# Bulk modulus, Young's modulus, mean nearest-neighbour distance and density of states near the Fermi level for crystals of space group Imm2 that contain carbon

Covered here: 6 crystals of space group Imm2 that contain carbon, each with its bulk modulus, Young's modulus, mean nearest-neighbour distance and density of states near the Fermi level as calculated by PBEsol in VASP.

| crystal | bulk modulus (GPa) | Young's modulus (GPa) | mean nearest-neighbour distance (Å) | DOS within 0.2 eV of the Fermi level (states/eV per atom) |
|---|---|---|---|---|
| Ta2SeC | 229.7 | 368.76 | 2.36 | 0.18 |
| TaNbC2 | 299.4 | 335.15 | 2.26 | 0.81 |
| Hf4NbC3N2 | 277.3 | 481.91 | 2.24 | 0.26 |
| TaMoC2 | 336.8 | 490.97 | 2.19 | 0.59 |
| Si9C | 103.8 | 169.07 | 2.17 | 0.04 |
| Si5C | 116.1 | 183.89 | 2.06 | 0.08 |

Bulk modulus and Young's modulus tend to rise together here: where the bulk modulus is higher, the Young's modulus is usually higher too. For TaNbC2 (bulk modulus 299.4 GPa, Young's modulus 335.15 GPa) and Ta2SeC (bulk modulus 229.7 GPa, Young's modulus 368.76 GPa), the tendency fails: the higher bulk modulus belongs to TaNbC2, yet its Young's modulus is lower. Of the entries, 3 contain tantalum. Their mean Young's modulus is 398.29 GPa, against 278.29 GPa for the remainder. TaMoC2 has the highest Young's modulus in the table, at 490.97 GPa, and Si9C the lowest, at 169.07 GPa.